Here we look at 14 crystals of space group Cm that contain arsenic. Their band gaps were calculated with HSE06@PBE, using GPAW 26.7.0, and are given in the table. Before these calculations, the crystal structures had been relaxed with r2SCAN. Only the mean atomic mass is not a calculated result here. It follows from the formula alone.

| crystal | mean atomic mass (u) | band gap (eV) |
|---|---|---|
| Al2Ga2InAs5 | 68 | 1.5 |
| Al2InSb2As | 81 | 1.2 |
| Ga3AsP2 | 58 | 1.8 |
| Al6GaSbAs6 | 57 | 1.7 |
| Al3AsP2 | 36 | 2.5 |
| Ga3InAs2P2 | 67 | 1.5 |
| In4AsP3 | 78 | 1.0 |
| Al3Ga4As7 | 63 | 1.8 |
| Al3Sb2As | 67 | 1.4 |
| Al5As4P | 47 | 2.1 |
| Al3InSb3As | 79 | 0.9 |
| Ga4SbAsP2 | 67 | 0.8 |
| Ga4As3F3 | 56 | 1.6 |
| B3AsP2 | 28 | 1.7 |

The largest band gap we found belongs to Al3AsP2, at 2.5 eV. The smallest belongs to Ga4SbAsP2, at 0.8 eV. In general, the band gap goes down as the mean atomic mass goes up, although not in every case. This does not hold for Al2InSb2As and Ga4SbAsP2, though: the mean atomic mass of Al2InSb2As is higher (81 u compared with 67 u), yet its band gap is larger than that of Ga4SbAsP2 (1.2 eV compared with 0.8 eV). Al3Ga4As7 compared with Ga4As3F3 does not follow the tendency either. With 63 u against 56 u, Al3Ga4As7 has the higher mean atomic mass, yet Al3Ga4As7 has a band gap of 1.8 eV, which is larger than the 1.6 eV we got for Ga4As3F3. The series B3AsP2 1.7 eV, Al3AsP2 2.5 eV, Ga3AsP2 1.8 eV swaps one element for the next one down its group, and the band gap goes up at some steps and down at others. The mean atomic mass is almost the same for Al2Ga2InAs5 (68 u) and Ga4SbAsP2 (67 u), while the band gap differs clearly: 1.5 eV against 0.8 eV.